### A table of minimum direct gap and formation energy for crystals of space group C2/c

For 8 crystals of space group C2/c, the following table gives the minimum direct gap and formation energy as calculated with rev-vdW-DF2 in VASP. The mean atomic mass is included for reference and follows from the formula alone.

| crystal | mean atomic mass (u) | minimum direct gap (eV) | formation energy (eV/atom) |
|---|---|---|---|
| Hg2MoO4 | 80 | 1.705 | −1.38 |
| AsS | 53 | 1.468 | −0.19 |
| VS4 | 36 | 0.843 | −0.70 |
| Hg2WO4 | 93 | 1.770 | −1.46 |
| ZrH4 | 19 | 3.645 | 0.64 |
| VO4 | 23 | 1.309 | −1.26 |
| CrHg2O4 | 74 | 1.208 | −1.23 |
| RuO4 | 33 | 2.394 | −0.80 |

The minimum direct gap ranges from 0.843 eV for VS4 up to 3.645 eV for ZrH4. We looked for a connection between the mean atomic mass and the minimum direct gap in these data, but there is no clear one.